# Results for crystals of two elements: density, formation energy and mean nearest-neighbour distance

The density, formation energy and mean nearest-neighbour distance of 7 crystals of two elements were computed at the r2SCAN level with the unnamed code. The table below collects the results.

```
crystal  structure  density (g/cm³)  formation energy (eV/atom)  mean nearest-neighbour distance (Å)
Al5Ru         Pmmm              4.4                     -0.2717                                2.612
Ti3Cu2      I4/mmm              6.1                     -0.0809                                2.622
Nb3Ag         P2/m              9.0                      0.1637                                2.699
Al7Ir         Cmmm              5.3                     -0.2553                                2.738
Ti3In     P6_3/mmc              6.0                     -0.1886                                2.928
Th3Ge2      P4/mbm             10.5                     -0.7584                                2.969
CaEu       WC type              3.6                     -0.0319                                3.927
```

Nb3Ag had the highest formation energy in the table (0.1637 eV/atom), and Th3Ge2 had the lowest formation energy (-0.7584 eV/atom). The formation energy showed no clear dependence on density across the table.